Maximum atomic spin moment and outward shift of the neighbours for a set of iron vacancies

The table below lists the maximum atomic spin moment and outward shift of the neighbours of 9 iron vacancies, calculated with PBE in VASP 6.6.1.

| crystal | crystal structure | defect | max. spin moment of an atom (μB) | mean outward shift of neighbours (Å) |
|---|---|---|---|---|
| FeAl2O4 | spinel | Fe vacancy, cell of 27 atoms | 3.858 | 0.057 |
| ScFeO3 | R3c | Fe vacancy, cell of 39 atoms | 3.678 | 0.201 |
| LuVFeO4 | R3m | Fe vacancy, cell of 27 atoms | 3.648 | 0.228 |
| FePd | R-3m | Fe vacancy, cell of 31 atoms | 2.981 | 0.000 |
| Fe | bcc | Fe vacancy, cell of 31 atoms | 2.381 | −0.074 |
| Fe3N | P6_322 | Fe vacancy, cell of 23 atoms | 2.172 | 0.009 |
| Lu2Al3Fe | R-3m | Fe vacancy, cell of 23 atoms | 1.821 | 0.046 |
| FeSi | P2_13 | Fe vacancy, cell of 31 atoms | 0.622 | −0.040 |
| CaFe2As2 | I4/mmm | Fe vacancy, cell of 24 atoms | 0.072 | −0.152 |

Crystals with a larger outward shift of the neighbours tend to have a larger maximum atomic spin moment as well, although the relation is not strict. Compared with the Fe vacancy in FeAl2O4, the Fe vacancy in LuVFeO4 has the larger outward shift of the neighbours (0.228 Å against 0.057 Å) and nevertheless the smaller maximum atomic spin moment (3.648 μB against 3.858 μB), contrary to the tendency. The maximum atomic spin moment ranges from 0.072 μB for the Fe vacancy in CaFe2As2 to 3.858 μB for the Fe vacancy in FeAl2O4.